Here are 13 crystals of space group P-3m1 with their formation energy, density and mean nearest-neighbour distance, calculated with PBE using VASP. Keep in mind that the mean atomic mass comes from the formula, not from the calculations.

```
crystal     formation energy (eV/atom)  mean atomic mass (u)  density (g/cm³)  mean nearest-neighbour distance (Å)
Li4AlGa3O8                     -1.9724                  24.5             3.73                                1.831
CaAl2Si2                       -0.3033                  30.0             2.35                                2.620
La3AlGa2O9                     -2.8490                  48.5             6.89                                2.086
Zr5NbN6                        -1.6365                  52.8             7.37                                2.276
BaSr2Pb3O9                     -1.6285                  71.9             7.42                                2.300
BaCd2P2                        -0.6156                  84.8             5.37                                2.807
ZrHf5N6                        -1.7564                  89.0            12.58                                2.262
Hf2TaC2N                       -1.2026                  96.0            13.50                                2.266
HfWN2                          -0.7690                  97.6            14.72                                2.229
Lu2GaInSe6                     -0.8689                 100.8             5.82                                2.753
NiCu3Ir2                        0.0489                 105.6            13.56                                2.574
In2Cd3                          0.0603                 113.4             7.02                                3.033
EuCd2SbAs                      -0.5554                 114.7             6.83                                2.906
```

Where the mean nearest-neighbour distance is larger, the formation energy tends to be higher too. Compare Zr5NbN6 with HfWN2. The mean nearest-neighbour distance of Zr5NbN6 is larger (2.276 Å against 2.229 Å), and still its formation energy of -1.6365 eV/atom is lower than that of HfWN2, which is -0.7690 eV/atom. Taking the 3 crystals that contain oxygen, the mean formation energy is -2.1500 eV/atom, against -0.7599 eV/atom for the rest.